### Band gap and effective electron mass computed for crystals of space group C2

Calculations with PW91 in GPAW give the band gap and effective electron mass of the 6 crystals of space group C2 shown in the table. Structural relaxation was carried out separately, with PBE, prior to these calculations. The mean atomic mass follows from the formula alone and is not computed.

| crystal | band gap (eV) | mean atomic mass (u) | electron mass (mₑ) |
|---|---|---|---|
| TiSiO4 | 3.6 | 23.3 | 2.25 |
| Li2HfMoO6 | 2.6 | 38.4 | 4.15 |
| SnSiO4 | 2.5 | 35.1 | 0.65 |
| Si2SnS6 | 1.4 | 40.8 | 0.49 |
| ZnAl2P2I2 | 1.1 | 62.2 | 0.46 |
| Au2BiAsO8 | 1.1 | 67.2 | 1.44 |

The mean band gap is 2.5 eV over the 3 crystals that contain silicon and 1.6 eV over the rest. The band gap and the mean atomic mass tend to run in opposite directions: where the band gap is larger, the mean atomic mass is usually lower. The trend does not hold for every pair. Li2HfMoO6 has the larger band gap (2.6 eV against 2.5 eV), yet its mean atomic mass is higher than that of SnSiO4 (38.4 u against 35.1 u).